Below are the Fermi velocity, minimum optical phonon frequency, maximum zone-centre phonon frequency without LO shift and lattice parameter a of 7 crystals of space group Pmm2 that contain nitrogen. All values come from PBE calculations run in CP2K.

```
crystal,mean Fermi velocity (×10⁵ m/s),min. optical phonon at Γ (cm⁻¹),"max. phonon at Γ, no LO shift (cm⁻¹)",a (Å)
AlBSbN,6.53,117.88,842.9,2.78
Nb2CN,3.67,180.48,596.5,2.88
WMoN2,5.36,100.07,573.5,2.86
VWN2,3.85,211.09,630.8,2.77
GaInSbN,7.09,-25.34,486.5,3.35
GaInAsN,5.17,59.80,430.5,3.58
AlInSbN,7.29,77.73,697.5,3.30
```

The lattice parameter a ranges from 2.77 Å for VWN2 to 3.58 Å for GaInAsN. There is an inverse tendency: where the lattice parameter a is larger, the minimum optical phonon frequency is usually lower.

Compare Nb2CN and AlBSbN: the lattice parameter a is 2.88 Å for Nb2CN and 2.78 Å for AlBSbN, so Nb2CN has the larger lattice parameter a. Its minimum optical phonon frequency is nevertheless higher, at 180.48 cm⁻¹ against 117.88 cm⁻¹. The 3 crystals that contain indium have a mean lattice parameter a of 3.41 Å, against 2.82 Å for the others.

Negative phonon frequencies in the table correspond to imaginary modes. They mark the structure as unstable in the form considered here. These calculations do not establish that every crystal listed can be made. Some are known only on paper.